### Calculated band gaps of crystals that contain arsenic

Calculations with HSE12s in VASP provided the band gaps of 9 crystals that contain arsenic, which are presented in the following table. Structural relaxation was carried out beforehand with a different method, r2SCAN. The mean atomic mass requires no calculation of the kind reported here, since it is fixed by the chemical formula.

```
crystal              band gap (eV)  mean atomic mass (u)
ZnBeSn2As4 (I-4)              1.22                    76
GaInAsN (Pmc2_1)              0.43                    68
Ga3AsP2 (Imm2)                2.11                    58
Ga4SbAs3 (Amm2)               0.66                    78
Hg2GeSnAs4 (I-4)              0.00                   112
BeSn2PbAs4 (I-4)              0.00                    94
Al3AsP2 (Imm2)                2.12                    36
Al4Cu2AsPSe4 (C222)           2.06                    55
Cu3AsSe4 (P-43m)              0.00                    73
```

Taking separately the 3 crystals that contain phosphorus, one finds a mean band gap of 2.10 eV for them and of 0.39 eV for the rest. Crystals with a higher mean atomic mass tend to have a smaller band gap, although the trend is not without exceptions. An exception is ZnBeSn2As4. Its mean atomic mass (76 u) is higher than that of GaInAsN (68 u), yet its band gap, 1.22 eV, is larger than the 0.43 eV of GaInAsN.